### Films with (001) faces that contain silicon, work function and mean nearest-neighbour distance

This table lists the work function and mean nearest-neighbour distance of 7 films with (001) faces that contain silicon, which I calculated with LDA in Quantum ESPRESSO.

| crystal | crystal structure | film | work function (eV) | mean nearest-neighbour distance (Å) |
|---|---|---|---|---|
| Ti4CuSi3(001) | – | 10 Å, Cu at the surface | 4.12 | 2.42 |
| TiSi(001) | Pnma | 12.3 Å | 4.31 | 2.43 |
| Ti4AlSi3(001) | – | 10 Å, Al at the surface | 4.44 | 2.46 |
| Ti4Si3C(001) | – | 10 Å, C at the surface | 3.44 | 2.29 |
| LaSi(001) | Pnma | 5.9 Å | 3.13 | 2.68 |
| TiSi2(001) | Cmcm | 5.3 Å | 4.69 | 2.45 |
| VSi2(001) | Fddd | 8.3 Å | 4.43 | 2.43 |

Knowing the mean nearest-neighbour distance of a crystal in this table tells little about its work function. I find the largest work function for TiSi2(001) (4.69 eV) and the smallest work function for LaSi(001) (3.13 eV).